The following table gives calculated values of effective electron mass, formation energy and band gap for 6 crystals of four elements. All values were obtained with PBE in Quantum ESPRESSO.

```
crystal      structure  electron mass (mₑ)  formation energy (eV/atom)  band gap (eV)
La4Hf3TiO14       R-3m                 2.4                      −3.506          3.264
LaScCu2O4         C2/m                 0.7                      −2.286          2.324
ZrSi4GeN8          I-4                 0.5                      −0.815          2.288
Al3Ga4InO12      P-3m1                 0.3                      −2.072          2.231
Al2GaBAs4        P-42m                 0.2                      −0.206          0.480
CaZnCdTe3         P3m1                 0.1                      −0.716          0.826
```

The band gap is largest for La4Hf3TiO14, at 3.264 eV, and smallest for Al2GaBAs4, at 0.480 eV. Crystals with a higher formation energy tend, on the whole, to have a smaller band gap. ZrSi4GeN8 departs from this trend. Its formation energy is higher than that of Al3Ga4InO12 (−0.815 eV/atom against −2.072 eV/atom), yet its band gap is larger (2.288 eV against 2.231 eV). The mean band gap is 2.606 eV among the 3 crystals that contain oxygen and 1.198 eV among those that do not.